### Volume per atom and density of crystals of the NiAs type that contain tellurium

The table below lists the volume per atom and density of 6 crystals of the NiAs type that contain tellurium, all calculated with r2SCAN in VASP 6.6.1.

```
crystal,volume per atom (Å³),density (g/cm³)
PtTe,21.9,12.23
SnTe,32.9,6.22
PbTe,35.4,7.85
TiTe,21.6,6.76
PdTe,21.7,8.94
CdTe,28.5,6.99
```

In the density column the two ends are PtTe and SnTe: PtTe has the highest density with 12.23 g/cm³, and SnTe the lowest density with 6.22 g/cm³. The density does not follow the volume per atom in any clear way across these crystals. Density equals the mean atomic mass divided by the volume per atom. With the mass in u and the volume in Å³, multiplying by 1.6605 gives g/cm³.